Let us work through a set of 13 iron-doped crystals. Their maximum atomic spin moment and maximum gap near the Fermi level were calculated with VASP at the r2SCAN level and are listed below.

| crystal | crystal structure | defect | max. spin moment of an atom (μB) | max. gap near the Fermi level (eV) |
|---|---|---|---|---|
| Al3BN4 | Cmc2_1 | Fe-doped, cell of 48 atoms | 3.8 | 1.6 |
| Mg4NiO5 | C2/m | Fe-doped, cell of 50 atoms | 3.6 | 1.5 |
| GaAlN2 | P3m1 | Fe-doped, cell of 32 atoms | 3.9 | 1.5 |
| CrF3 | R-3c | Fe-doped, cell of 32 atoms | 4.3 | 1.1 |
| Cs2MnTe2 | C2/c | Fe-doped, cell of 30 atoms | 4.3 | 0.9 |
| MgVO3 | Cmcm | Fe-doped, cell of 40 atoms | 4.0 | 0.8 |
| CuPN2 | I-42d | Fe-doped, cell of 32 atoms | 3.5 | 0.7 |
| AlAs | zinc blende | Fe-doped, cell of 54 atoms | 3.6 | 0.7 |
| SiC | wurtzite | Fe-doped, cell of 36 atoms | 3.3 | 0.6 |
| GaInP2 | Pmn2_1 | Fe-doped, cell of 32 atoms | 3.6 | 0.5 |
| AlGaAsP | R3m | Fe-doped, cell of 28 atoms | 3.6 | 0.5 |
| Cu2ZnSnS4 | I-4 | Fe-doped, cell of 32 atoms | 3.3 | 0.4 |
| BaNiO2 | Cmcm | Fe-doped, cell of 32 atoms | 2.5 | 0.4 |

If we pick out the 3 crystals that contain nitrogen, their mean maximum gap near the Fermi level is 1.3 eV, compared with 0.7 eV for the remaining ones. Comparing the columns, crystals with a larger maximum gap near the Fermi level mostly have a larger maximum atomic spin moment as well.

Compare Fe-doped Al3BN4 and Fe-doped Cs2MnTe2. Fe-doped Al3BN4 has the larger maximum gap near the Fermi level, 1.6 eV against 0.9 eV. But its maximum atomic spin moment, 3.8 μB, is smaller than the 4.3 μB of Fe-doped Cs2MnTe2. Fe-doped Mg4NiO5 and Fe-doped MgVO3 also go against the tendency. The maximum gap near the Fermi level of Fe-doped Mg4NiO5 is larger (1.5 eV versus 0.8 eV), and still the maximum atomic spin moment of Fe-doped Mg4NiO5, at 3.6 μB, is smaller than that of Fe-doped MgVO3, at 4.0 μB.